**Summary of electron affinity, ionisation energy, band gap and mean nearest-neighbour distance for films with (010) faces that contain oxygen**

The electron affinity, ionisation energy, band gap and mean nearest-neighbour distance of 7 films with (010) faces that contain oxygen were calculated with the unnamed plane-wave code at the r2SCAN level and are collected in the table.

```
crystal	crystal structure	film	electron affinity (eV)	ionisation energy (eV)	band gap (eV)	mean nearest-neighbour distance (Å)
Ag2O3(010)	Fdd2	9.7 Å	6.451	6.8	0.3	1.97
Na2HfZnO4(010)	C2/m	6.3 Å	2.299	5.1	2.8	2.06
Li2O(010)	Pnma	4.6 Å	1.093	4.0	2.9	1.82
Mg3Zn2O5(010)	Immm	6.4 Å	2.254	5.3	3.0	2.10
NbAlO4(010)	Pbcn	11.3 Å	3.922	7.1	3.2	1.83
TaAlO4(010)	Pbcn	16.9 Å	3.553	7.3	3.8	1.85
HfO2(010)	Pnma	9.9 Å	3.350	7.7	4.3	2.06
```

The band gap generally follows the ionisation energy: where one is higher, the other is usually larger. Compare Ag2O3(010) and Li2O(010): 6.8 eV against 4.0 eV for the ionisation energy, but 0.3 eV against 2.9 eV for the band gap, so the band gap of Ag2O3(010) is smaller despite its higher ionisation energy. HfO2(010) has the highest ionisation energy in the table (7.7 eV), and Li2O(010) the lowest ionisation energy (4.0 eV).